The table below gives calculated transverse speed of sound, elastic constant C44 and maximum zone-centre phonon frequency without LO shift for 11 crystals that contain tin, obtained with PET-OMAD-S as implemented in UPET.

\begin{tabular}{lrrrr}
\hline
crystal & structure & transverse speed of sound (km/s) & C44 (GPa) & max. phonon at Γ, no LO shift (cm⁻¹) \\
\hline
CuAuSn2 & R3 & 1.591 & 31 & 213 \\
NaSnAs & P6\_3mc & 1.889 & 12 & 218 \\
Cu3AuSn4 & P-6m2 & 1.888 & 43 & 233 \\
HfSnSe4 & I-4 & 1.141 & 12 & 237 \\
Zr4AlSn & P-6m2 & 2.727 & 46 & 277 \\
Mg2GeSnP4 & I-4 & 2.874 & 37 & 370 \\
TiSnS4 & I-4 & 1.653 & 13 & 418 \\
Ge4SnC & I-4m2 & 2.343 & 35 & 491 \\
Ge9Sn4C3 & P3m1 & 2.496 & 32 & 620 \\
NbSnC2 & P-3m1 & 3.001 & 70 & 664 \\
SiSn2C5 & R3m & 2.847 & 40 & 1134 \\
\hline
\end{tabular}

On the whole, maximum zone-centre phonon frequency without LO shift and transverse speed of sound rise together: where the maximum zone-centre phonon frequency without LO shift is higher, the transverse speed of sound tends to be higher as well. One counter-example is Ge9Sn4C3, whose maximum zone-centre phonon frequency without LO shift of 620 cm⁻¹ is higher than the 370 cm⁻¹ of Mg2GeSnP4. Even so, its transverse speed of sound is lower, at 2.496 km/s compared with 2.874 km/s. Across the set, maximum zone-centre phonon frequency without LO shift ranges from 213 cm⁻¹ for CuAuSn2 to 1134 cm⁻¹ for SiSn2C5.